## Computed outward shift of the neighbours, maximum shift of a host atom and defect formation energy for a set of oxygen vacancies in crystals that contain oxygen

For 9 oxygen vacancies in crystals that contain oxygen, the outward shift of the neighbours, maximum shift of a host atom and defect formation energy listed here were calculated with SevenNet-0, using SevenNet 0.13.0.

| crystal | crystal structure | defect | mean outward shift of neighbours (Å) | max. shift of a host atom (Å) | defect formation energy (eV) |
|---|---|---|---|---|---|
| Zn3CdO4 | P3m1 | O vacancy (site 3 of 4), cell of 31 atoms | −0.11 | 0.37 | 2.32 |
| GeO2 | Pbcn | O vacancy, cell of 23 atoms | −0.03 | 0.50 | 4.43 |
| Mg2ZnO3 | P2/m | O vacancy (site 4 of 4), cell of 47 atoms | −0.09 | 0.51 | 6.13 |
| LaAlO3 | R-3c | O vacancy, cell of 39 atoms | 0.09 | 0.11 | 7.14 |
| HfIrRu2O8 | Pmmm | O vacancy (next to 2 Hf and 1 Ir), cell of 23 atoms | 0.07 | 0.15 | 3.97 |
| HfTi3O8 | Cm | O vacancy (site 4 of 8), cell of 35 atoms | 0.12 | 0.29 | 5.37 |
| K2TaNbO6 | P4/mmm | O vacancy (next to 2 Ta), cell of 29 atoms | 0.18 | 0.18 | 5.05 |
| Ag5Pb2O6 | P-31m | O vacancy, cell of 25 atoms | −0.06 | 0.44 | 1.62 |
| Sc2AlInO6 | R3 | O vacancy (site 1 of 2), cell of 39 atoms | 0.04 | 0.37 | 4.53 |

At the top of the range in maximum shift of a host atom stands the O vacancy in Mg2ZnO3 with 0.51 Å, while the O vacancy in LaAlO3, with 0.11 Å, sits at the bottom. Where the maximum shift of a host atom is larger, the outward shift of the neighbours is usually smaller. For the O vacancy in GeO2, the maximum shift of a host atom of 0.50 Å exceeds the 0.37 Å of the O vacancy in Zn3CdO4, yet its outward shift of the neighbours is larger, −0.03 Å against −0.11 Å, contrary to the trend. The energies listed are for neutral defects, with atoms exchanged with the pure elements.